## Volume per atom and density of crystals that contain arsenic: calculated values

I calculated the volume per atom and density of 10 crystals that contain arsenic with PBE, using SIESTA 5.4.2, and the values are collected below. The mean atomic mass is not a calculated result but follows from the formula.

```
crystal      structure  volume per atom (Å³)  mean atomic mass (u)  density (g/cm³)
AlGaAsP3          P3m1                 22.83                  44.1             3.21
In4As3P          P-43m                 29.10                  89.4             5.10
AlIn5As4P2          Cm                 27.69                  80.2             4.81
AlGa4Sb3As2        R3m                 28.05                  82.1             4.86
LaPd2As2        I4/mmm                 20.25                 100.3             8.23
Ga8AsP7             Cm                 21.56                  53.1             4.09
Ga2In2AsN3        Fmm2                 16.73                  60.8             6.03
In4AsP3           Amm2                 27.64                  78.4             4.71
AgAs2             Pnnm                 23.28                  85.9             6.13
B2SbAs             R3m                 16.50                  54.6             5.49
```

Of all entries, LaPd2As2 shows the highest density, at 8.23 g/cm³, while the lowest density belongs to AlGaAsP3, at 3.21 g/cm³. The density and the mean atomic mass tend to go together: a higher density mostly comes with a higher mean atomic mass.

One exception is Ga2In2AsN3: its density is higher than that of AlGa4Sb3As2 (6.03 g/cm³ against 4.86 g/cm³), yet its mean atomic mass is lower (60.8 u against 82.1 u). AlGa4Sb3As2 is less dense than Ga2In2AsN3 even though its atoms are heavier. The reason is that they take up more room, with a volume per atom of 28.05 Å³ against 16.73 Å³. Split by whether they contain phosphorus, the crystals give mean densities of 4.38 g/cm³ (the 5 that do) and 6.15 g/cm³ (the rest).